This table holds the mean nearest-neighbour distance and surface energy for 7 films with (010) faces. None of it is measured: the numbers were computed with PET-OMAD-S+D3(BJ), using UPET.

| crystal | crystal structure | film | mean nearest-neighbour distance (Å) | surface energy (J/m²) |
|---|---|---|---|---|
| Lu2Sc3N5(010) | Immm | 9.2 Å | 2.2047 | 1.83 |
| CdSb(010) | Pbca | 8.2 Å | 2.7567 | 0.71 |
| Si2N2O(010) | Cmc2_1 | 11.1 Å | 1.6516 | 2.40 |
| Mg2CdSe3(010) | Cc | 6.3 Å | 2.5165 | 0.66 |
| MgZnCd2S4(010) | Cm | 10.0 Å | 2.3638 | 0.66 |
| HfTiO4(010) | P2_12_12 | 10.1 Å | 1.8842 | 1.68 |
| HfO2(010) | P2_1/c | 7.8 Å | 2.0011 | 3.21 |

The largest mean nearest-neighbour distance belongs to CdSb(010), with 2.7567 Å, and the smallest mean nearest-neighbour distance to Si2N2O(010), with 1.6516 Å. Crystals with a larger mean nearest-neighbour distance tend to have a lower surface energy, though this is a tendency and not a strict rule. An exception to watch for is CdSb(010). Its mean nearest-neighbour distance of 2.7567 Å is above the 2.3638 Å of MgZnCd2S4(010), and still its surface energy (0.71 J/m²) is higher than that of MgZnCd2S4(010) (0.66 J/m²).